A table of crystals of space group Fm-3m that contain aluminium with their band gaps

For 8 crystals of space group Fm-3m that contain aluminium, the band gaps were calculated with PBEsol, using FLEUR MaX-R8.1, and are collected in the table that follows. Before these calculations, the structures were relaxed with a different method, PBE. It should be kept in mind that the mean atomic mass follows from the formula alone and is not a computed result. Calculations such as these cannot tell us whether every crystal listed can actually be made, and some are known only on paper.

\begin{tabular}{lrr}
\hline
crystal & band gap (eV) & mean atomic mass (u) \\
\hline
Na2LiAlF6 & 6.47 & 19 \\
K2LiAlF6 & 7.30 & 23 \\
K2NaAlF6 & 6.71 & 24 \\
Sr2AlSbO6 & 1.79 & 42 \\
YAl3 & 0.00 & 42 \\
AlFe3 & 0.00 & 49 \\
AlNi3 & 0.00 & 51 \\
Cs2AlCuI6 & 0.00 & 112 \\
\hline
\end{tabular}

The 3 crystals that contain fluorine have a mean band gap of 6.83 eV, the others one of 0.36 eV. The mean atomic mass and the band gap tend to move in opposite directions: where the mean atomic mass is higher, the band gap is mostly smaller. One exception is K2LiAlF6. Its mean atomic mass of 23 u exceeds the 19 u of Na2LiAlF6, while its band gap, at 7.30 eV, is larger than that of Na2LiAlF6, at 6.47 eV.